## Volume per atom and Young's modulus for crystals that contain aluminium

The values in the table are not measured but calculated: volume per atom and Young's modulus for 12 crystals that contain aluminium, obtained with PBE in CP2K.

```json
[
  {"crystal": "AlGaIn2Sb4 (Cm)", "volume per atom (Å³)": 33.4, "Young's modulus (GPa)": 55.81},
  {"crystal": "Al2In2Sb3As (Cmm2)", "volume per atom (Å³)": 31.6, "Young's modulus (GPa)": 63.25},
  {"crystal": "AlGa2Sb3 (P3m1)", "volume per atom (Å³)": 30.4, "Young's modulus (GPa)": 71.02},
  {"crystal": "AlSb (zinc blende)", "volume per atom (Å³)": 30.4, "Young's modulus (GPa)": 74.58},
  {"crystal": "AlInSbP (R3m)", "volume per atom (Å³)": 28.2, "Young's modulus (GPa)": 73.57},
  {"crystal": "Al4As3P (Amm2)", "volume per atom (Å³)": 23.0, "Young's modulus (GPa)": 106.34},
  {"crystal": "AlIn2P2N (P3m1)", "volume per atom (Å³)": 21.1, "Young's modulus (GPa)": 96.76},
  {"crystal": "TiAl3 (I4/mmm)", "volume per atom (Å³)": 15.9, "Young's modulus (GPa)": 205.69},
  {"crystal": "TaAlRu2 (Heusler)", "volume per atom (Å³)": 14.7, "Young's modulus (GPa)": 346.18},
  {"crystal": "Al2Ru (I4/mmm)", "volume per atom (Å³)": 14.0, "Young's modulus (GPa)": 294.34},
  {"crystal": "Al2CuRh (Heusler)", "volume per atom (Å³)": 13.6, "Young's modulus (GPa)": 131.32},
  {"crystal": "AlBO3 (R-3c)", "volume per atom (Å³)": 8.2, "Young's modulus (GPa)": 330.50}
]
```

Looking down the Young's modulus column, the largest value belongs to TaAlRu2 (346.18 GPa) and the smallest to AlGaIn2Sb4 (55.81 GPa). On the whole, the volume per atom decreases as the Young's modulus increases. Check TaAlRu2 and Al2CuRh for yourself. TaAlRu2 has the higher Young's modulus (346.18 GPa, against 131.32 GPa for Al2CuRh), yet its volume per atom (14.7 Å³) is larger than that of Al2CuRh (13.6 Å³). Of the crystals in the table, 5 contain antimony. Their mean Young's modulus is 67.65 GPa, compared with 215.88 GPa for all the others.